**Calculated density of states near the Fermi level and density of crystals that contain aluminium**

The 14 crystals that contain aluminium in the table were treated with LDA in ABINIT, and their density of states near the Fermi level and density are given as calculated.

```json
[
  {"crystal": "HfAlNi2", "structure": "Heusler", "DOS within 0.2 eV of the Fermi level (states/eV per atom)": 0.693, "density (g/cm³)": 10.249},
  {"crystal": "NbAlRu2", "structure": "Heusler", "DOS within 0.2 eV of the Fermi level (states/eV per atom)": 0.090, "density (g/cm³)": 9.491},
  {"crystal": "ZrAlPd2", "structure": "Heusler", "DOS within 0.2 eV of the Fermi level (states/eV per atom)": 0.675, "density (g/cm³)": 8.663},
  {"crystal": "Al2NiRh", "structure": "Heusler", "DOS within 0.2 eV of the Fermi level (states/eV per atom)": 0.570, "density (g/cm³)": 7.333},
  {"crystal": "TaAl3", "structure": "P4/mmm", "DOS within 0.2 eV of the Fermi level (states/eV per atom)": 0.414, "density (g/cm³)": 6.813},
  {"crystal": "Al2NiAg", "structure": "Heusler", "DOS within 0.2 eV of the Fermi level (states/eV per atom)": 0.222, "density (g/cm³)": 6.885},
  {"crystal": "AlAu2", "structure": "I4/mmm", "DOS within 0.2 eV of the Fermi level (states/eV per atom)": 0.233, "density (g/cm³)": 14.823},
  {"crystal": "Al2NiCu", "structure": "R3m", "DOS within 0.2 eV of the Fermi level (states/eV per atom)": 0.431, "density (g/cm³)": 5.802},
  {"crystal": "NbAl", "structure": "Cmmm", "DOS within 0.2 eV of the Fermi level (states/eV per atom)": 0.456, "density (g/cm³)": 6.210},
  {"crystal": "Al2CuAg", "structure": "R3m", "DOS within 0.2 eV of the Fermi level (states/eV per atom)": 0.273, "density (g/cm³)": 6.469},
  {"crystal": "Al2Cu", "structure": "I4/mcm", "DOS within 0.2 eV of the Fermi level (states/eV per atom)": 0.330, "density (g/cm³)": 4.652},
  {"crystal": "AlMo", "structure": "Cmmm", "DOS within 0.2 eV of the Fermi level (states/eV per atom)": 0.564, "density (g/cm³)": 6.988},
  {"crystal": "HfAlAu2", "structure": "Heusler", "DOS within 0.2 eV of the Fermi level (states/eV per atom)": 0.305, "density (g/cm³)": 14.703},
  {"crystal": "Al3Ag", "structure": "P4/mmm", "DOS within 0.2 eV of the Fermi level (states/eV per atom)": 0.336, "density (g/cm³)": 4.966}
]
```

The density of states near the Fermi level ranges from 0.090 states/eV per atom for NbAlRu2 to 0.693 states/eV per atom for HfAlNi2. Knowing the density of a crystal in this set says little about its density of states near the Fermi level.